Effective electron mass, longitudinal speed of sound, density and effective hole mass of 19 crystals that contain tellurium, from PBE calculations in VASP 6.6.1.

| crystal | electron mass (mₑ) | longitudinal speed of sound (km/s) | density (g/cm³) | hole mass (mₑ) |
|---|---|---|---|---|
| PbTe (rock salt) | 0.137 | 2.995 | 7.853 | 0.127 |
| CdTe (zinc blende) | 0.052 | 3.143 | 5.497 | 0.136 |
| Cd4TeSe2S (Cm) | 0.061 | 3.458 | 5.243 | 0.158 |
| ZnCd3TeSe3 (R3m) | 0.054 | 3.520 | 5.367 | 0.160 |
| CdTe (wurtzite) | 0.056 | 3.084 | 5.492 | 0.167 |
| Zn2CdTe3 (P3m1) | 0.066 | 3.427 | 5.458 | 0.171 |
| Zn4Te2SeS (Pmm2) | 0.095 | 4.081 | 5.100 | 0.205 |
| ZnTe (wurtzite) | 0.081 | 3.647 | 5.426 | 0.213 |
| Mg2HgTe2Se (I-4m2) | 0.091 | 3.340 | 4.970 | 0.237 |
| MgZn2Te2Se (P3m1) | 0.096 | 3.795 | 4.678 | 0.245 |
| MgCdTe2 (P3m1) | 0.113 | 3.336 | 4.600 | 0.299 |
| CaTe (rock salt) | 0.364 | 4.031 | 4.251 | 0.326 |
| TeSe5 (C2) | 0.199 | 2.102 | 4.857 | 0.360 |
| Mg3CdTe2Se2 (Cmm2) | 0.160 | 3.809 | 3.998 | 0.380 |
| Mg4TeS3 (Amm2) | 0.257 | 5.227 | 2.603 | 0.501 |
| SiTeS (I2_12_12_1) | 0.551 | 3.217 | 3.521 | 0.770 |
| SrLi3AlTe4 (P-43m) | 0.316 | 3.388 | 3.738 | 0.829 |
| Cs2Na2TeS (P4mm) | 0.253 | 2.818 | 3.610 | 1.099 |
| CsRbTeBr6 (F-43m) | 0.483 | 1.907 | 3.891 | 1.968 |

No clear link between density and longitudinal speed of sound appears here. Of all entries, Mg4TeS3 has the highest longitudinal speed of sound and CsRbTeBr6 the lowest longitudinal speed of sound, with 5.227 km/s and 1.907 km/s. 5 crystals contain magnesium. Their mean longitudinal speed of sound is 3.901 km/s, that of the others 3.201 km/s.